For 7 crystals of space group P6_3/mmc that contain antimony, the lattice parameter c, band gap and maximum zone-centre phonon frequency without LO shift were calculated with PBEsol, using Quantum ESPRESSO 7.5. The table collects the results.

```
crystal	c (Å)	band gap (eV)	max. phonon at Γ, no LO shift (cm⁻¹)
NaBeSb	9.18	0.86	532
Na3Sb	9.45	0.42	198
Li3Sb	8.25	0.40	426
BaAuSb	9.24	0.00	143
NaHgSb	8.70	0.00	151
SrAuSb	8.60	0.00	157
CsHgSb	11.54	0.00	134
```

The maximum zone-centre phonon frequency without LO shift ranges from 134 cm⁻¹ for CsHgSb to 532 cm⁻¹ for NaBeSb. The band gap and the maximum zone-centre phonon frequency without LO shift tend to rise together: a larger band gap usually comes with a higher maximum zone-centre phonon frequency without LO shift. Compare Na3Sb with Li3Sb: a larger band gap for Na3Sb (0.42 eV against 0.40 eV) comes with a lower maximum zone-centre phonon frequency without LO shift (198 cm⁻¹ against 426 cm⁻¹).